This section collects the maximum zone-centre phonon frequency without LO shift, elastic constant C33 and Debye temperature of 9 crystals that contain aluminium. Every value was obtained from PBEsol calculations carried out in VASP 6.6.1.

```
crystal,structure,"max. phonon at Γ, no LO shift (cm⁻¹)",C33 (GPa),elastic Debye temperature (K)
VAl3,I4/mmm,391.91,276,707.63
Ta2Al3Co,R-3m,552.22,352,475.13
AlWMo,I4mm,343.99,305,399.58
BaAl4,I4/mmm,338.77,116,361.66
AlGa4As4P,I-4m2,384.55,114,357.74
AlGa2As3,I-4m2,372.55,109,345.98
Al2InAs3,P3m1,362.94,128,317.56
AlGa4Sb2As3,R3m,359.90,122,290.51
Al3Ga2InSb6,P3m1,317.74,105,247.84
```

The elastic constant C33 and the Debye temperature broadly rise together. Where the elastic constant C33 is higher, the Debye temperature is usually higher too. Comparing Al2InAs3 with BaAl4 shows a departure from the tendency: Al2InAs3 has the higher elastic constant C33 (128 GPa versus 116 GPa) but the lower Debye temperature (317.56 K versus 361.66 K).